# Density of states near the Fermi level and mean nearest-neighbour distance of crystals that contain phosphorus

This table covers density of states near the Fermi level and mean nearest-neighbour distance for 8 crystals that contain phosphorus. The numbers come from calculations. They were run in VASP with optB86b-vdW.

```
crystal              DOS within 0.2 eV of the Fermi level (states/eV per atom)  mean nearest-neighbour distance (Å)
Co2P (antifluorite)                                                       0.53                                 2.22
Mn2P (I4/mcm)                                                             1.20                                 2.28
Ru2P (antifluorite)                                                       1.26                                 2.39
Ir2P (antifluorite)                                                       0.30                                 2.42
ScPb2PS6 (Fm-3m)                                                          0.48                                 2.48
TaNb4P5 (C2/m)                                                            0.62                                 2.48
AlInSbP (P3m1)                                                            0.08                                 2.57
YP (rock salt)                                                            0.11                                 2.82
```

The top value of the density of states near the Fermi level belongs to Ru2P: 1.26 states/eV per atom. The bottom value belongs to AlInSbP: 0.08 states/eV per atom. The mean nearest-neighbour distance tends to go against the density of states near the Fermi level. Crystals whose density of states near the Fermi level is higher mostly have a mean nearest-neighbour distance that is smaller. Ru2P and Co2P break this trend. Ru2P has the higher density of states near the Fermi level of the two, 1.26 states/eV per atom against 0.53 states/eV per atom. Yet its mean nearest-neighbour distance is larger: 2.39 Å against 2.22 Å.